Below are 10 crystals that contain gallium. The volume per atom and density shown for them are PBE results from VASP 6.6.1. The mean atomic mass needs no calculation of this kind. You can read it off the formula.

| crystal | volume per atom (Å³) | mean atomic mass (u) | density (g/cm³) |
|---|---|---|---|
| Al5Ga3N8 (Cm) | 11.1 | 29 | 4.3 |
| AlGaIn2N4 (Aem2) | 13.4 | 48 | 5.9 |
| GaInCd2O5 (P6_3/mmc) | 14.1 | 54 | 6.4 |
| Ta2GaAg5 (P-4m2) | 17.3 | 121 | 11.6 |
| Al2GaBAs4 (P3m1) | 21.2 | 54 | 4.3 |
| Al3Ga3In2As6N2 (C2) | 21.3 | 62 | 4.9 |
| Ga2InP3 (R3) | 22.6 | 58 | 4.2 |
| Ga2In2AsP3 (Amm2) | 24.3 | 67 | 4.6 |
| Al2Ga3InAs6 (P3m1) | 24.6 | 69 | 4.7 |
| ScAl2GaSb4 (Cm) | 31.8 | 82 | 4.3 |

Put the volume per atom next to the mean atomic mass. Where the volume per atom is larger, the mean atomic mass is mostly higher as well. Not every pair follows this. For Ga2InP3, the volume per atom is 22.6 Å³, above the 17.3 Å³ of Ta2GaAg5. But the mean atomic mass of Ga2InP3 is 58 u, which is lower than the 121 u of Ta2GaAg5. Now split the table. 3 crystals contain nitrogen. Their mean volume per atom is 15.3 Å³. The others average 22.3 Å³. One thing to remember: PBE usually gives slightly larger volumes than measured. The densities then come out slightly low.